Calculations with VASP at the PBEsol level yielded the density and density of states near the Fermi level reported below for 10 crystals of space group P-3m1.

| crystal | density (g/cm³) | DOS within 0.2 eV of the Fermi level (states/eV per atom) |
|---|---|---|
| Au3Bi2 | 14.189 | 0.49 |
| HfMo3N4 | 10.621 | 0.36 |
| MgHg2O3 | 10.407 | 0.23 |
| InPdSn2 | 8.047 | 0.41 |
| TiZnAg2O4 | 6.672 | 0.70 |
| Zr5VC4 | 6.325 | 0.32 |
| Ga3AsP2 | 5.567 | 0.44 |
| LaTiAl2O6 | 4.858 | 0.43 |
| LaSc2TiO6 | 4.713 | 0.46 |
| Y3Si2Cl | 4.208 | 0.34 |

Comparing the density of states near the Fermi level with the density, we find no clear trend in this table. The 3 crystals that contain titanium have a mean density of 5.414 g/cm³, while the remaining ones average 8.481 g/cm³.